Work function and density of states near the Fermi level for films with (100) faces

Calculations with PBE in SIESTA 5.4.2 gave the work function and density of states near the Fermi level shown here. The set covers 17 films with (100) faces. Relaxation of the structures preceded these runs and used PBEsol.

| crystal | crystal structure | film | work function (eV) | DOS within 0.2 eV of the Fermi level (states/eV per atom) |
|---|---|---|---|---|
| Ni3Ru(100) | Pmmn | 8.2 Å | 4.85 | 1.747 |
| RuP(100) | Pnma | 8.2 Å | 4.76 | 0.785 |
| Ca2CuCl2O2(100) | I4/mmm | 9.6 Å | 4.45 | 0.219 |
| Pd2SiGe(100) | P2_1 | 9.9 Å | 4.42 | 0.349 |
| VReSi4(100) | C2/m | 15.3 Å | 4.37 | 0.416 |
| CuAg2Sn(100) | Pmn2_1 | 6.9 Å | 4.32 | 0.319 |
| VNi2(100) | Immm | 5.0 Å | 4.03 | 1.539 |
| LaIrSi3(100) | I4mm | 4.3 Å | 3.97 | 0.639 |
| TiGa3(100) | I4/mmm | 3.7 Å | 3.81 | 0.846 |
| YNi2P2(100) | I4/mmm | 5.7 Å | 3.79 | 0.577 |
| SrCu2Sb2(100) | P4/nmm | 4.5 Å | 3.67 | 0.396 |
| In2Hg(100) | I4/mmm | 8.6 Å | 3.64 | 0.424 |
| LaCu2Si2(100) | I4/mmm | 8.2 Å | 3.64 | 0.494 |
| CaNiAgP2(100) | I-4m2 | 8.1 Å | 3.21 | 0.270 |
| LiMnAs(100) | P4/nmm | 9.6 Å | 3.18 | 0.512 |
| CsZr2As2(100) | I4/mmm | 9.1 Å | 2.88 | 0.584 |
| LaScSb(100) | I4/mmm | 9.0 Å | 2.65 | 1.469 |

Plotted against the work function, the density of states near the Fermi level shows no clear pattern. Of all entries, Ni3Ru(100) shows the largest work function, 4.85 eV. At the other end is LaScSb(100), with 2.65 eV.